Results for phosphorus-doped crystals that contain carbon: change in volume per atom and distance to the site's neighbours

Every value in the table below is a calculated one: Quantum ESPRESSO 7.5 was used with PBEsol to obtain the change in volume per atom and distance to the site's neighbours of 13 phosphorus-doped crystals that contain carbon.

```
crystal  crystal structure                     defect  change in volume (%)  mean distance to neighbours (Å)
TaC              rock salt  P-doped, cell of 32 atoms                  2.90                            2.406
Ta2NbC3             I4/mmm  P-doped, cell of 30 atoms                  2.91                            2.407
SiC            zinc blende  P-doped, cell of 32 atoms                  3.44                            2.169
ZrNb3C4               R-3m  P-doped, cell of 32 atoms                  2.76                            2.414
Nb3CN2               P-6m2  P-doped, cell of 24 atoms                  3.49                            2.350
Hf2HC                 R-3m  P-doped, cell of 28 atoms                  3.43                            2.434
Si3C                 P-4m2  P-doped, cell of 32 atoms                 -0.34                            1.929
TiTaCN                 R3m  P-doped, cell of 28 atoms                  3.51                            2.358
MoSiC2                P3m1  P-doped, cell of 48 atoms                  1.59                            2.335
SiSnC2                P3m1  P-doped, cell of 32 atoms                 -0.55                            1.916
Hf3CN2               P-3m1  P-doped, cell of 24 atoms                  3.51                            2.419
Ti2CO                 R-3m  P-doped, cell of 28 atoms                  4.23                            2.301
Ti2CN                 R-3m  P-doped, cell of 28 atoms                  3.74                            2.304
```

If you compare the change in volume per atom with the distance to the site's neighbours crystal by crystal, no clear trend appears. The change in volume per atom ranges from -0.55 % for P-doped SiSnC2 up to 4.23 % for P-doped Ti2CO. If we separate out the 4 crystals that contain silicon, their change in volume per atom averages 1.03 %, against 3.39 % for the others.